Crystals that contain yttrium: calculated Young's modulus and longitudinal speed of sound

Calculations were carried out with MACE 0.3.16 at the MACE-MPA-0 level for 18 crystals that contain yttrium. The Young's modulus and longitudinal speed of sound obtained are listed below.

| crystal | Young's modulus (GPa) | longitudinal speed of sound (km/s) |
|---|---|---|
| Y2ScGaN4 (R3m) | 211 | 7.0 |
| La3YCl12 (P-6) | 44 | 4.0 |
| YAl3Ga2N6 (P3m1) | 303 | 8.2 |
| Y3MgO (Pm-3m) | 105 | 5.4 |
| Y2Si3O9 (P6_3/mcm) | 112 | 7.1 |
| Y2ScSb3 (Immm) | 91 | 4.4 |
| Y2PTe2Se (P-3m1) | 70 | 4.1 |
| YScAl2N4 (Pm) | 156 | 7.5 |
| YScSb (P4/nmm) | 106 | 4.8 |
| LaYSc2O6 (P-3m1) | 162 | 6.9 |
| LiY3Se2S3 (P-62m) | 14 | 4.1 |
| YInN2 (P4/mmm) | 228 | 6.3 |
| LuY3O6 (R3) | 167 | 6.1 |
| YNi4Cu (Cmmm) | 175 | 5.4 |
| YAlN2 (R-3m) | 235 | 7.7 |
| Y3Al3NiPd2 (P-6) | 88 | 4.7 |
| YScAlN3 (P2/m) | 274 | 8.2 |
| CsRbCa2Y2Te6 (Amm2) | 20 | 2.5 |

Where the Young's modulus is higher, the longitudinal speed of sound is mostly higher too. YInN2 goes against this: its Young's modulus is higher than that of YScAl2N4 (228 GPa against 156 GPa), yet its longitudinal speed of sound is lower (6.3 km/s against 7.5 km/s). The 6 crystals that contain nitrogen have a mean longitudinal speed of sound of 7.5 km/s, while the mean for the others is 5.0 km/s.